Here are 12 crystals of space group Pm-3 with their lattice parameter a and density. Every value was computed with SevenNet-0, and the runs were done in SevenNet.

```
crystal	a (Å)	density (g/cm³)
V6SnPb	4.99	8.44
V6SiSn	4.84	6.64
V6AlGe	4.79	6.12
V6GeSn	4.87	7.15
V6AlSn	4.89	6.41
Nb6AlSb	5.27	8.03
Ta6SiGe	5.15	14.41
Zr6ZnCu	5.49	6.78
V6SiGe	4.74	6.33
V6SnSb	4.95	7.47
AlPtMo6	5.00	10.59
Nb6BiSb	5.35	9.62
```

Sorting the table by density shows that the lattice parameter a mostly increases along with it, in the sense that a higher density tends to go with a larger lattice parameter a. Compare V6SnPb with Zr6ZnCu: the density is higher for V6SnPb (8.44 g/cm³ against 6.78 g/cm³), while the lattice parameter a is smaller (4.99 Å against 5.49 Å). We also see an exception in Ta6SiGe compared with Nb6BiSb. At 14.41 g/cm³, Ta6SiGe has a higher density than Nb6BiSb (9.62 g/cm³), but a smaller lattice parameter a (5.15 Å against 5.35 Å). The lattice parameter a spans from 4.74 Å for V6SiGe up to 5.49 Å for Zr6ZnCu. Averaged over the 7 crystals that contain vanadium, the lattice parameter a is 4.87 Å. For the others it is 5.25 Å.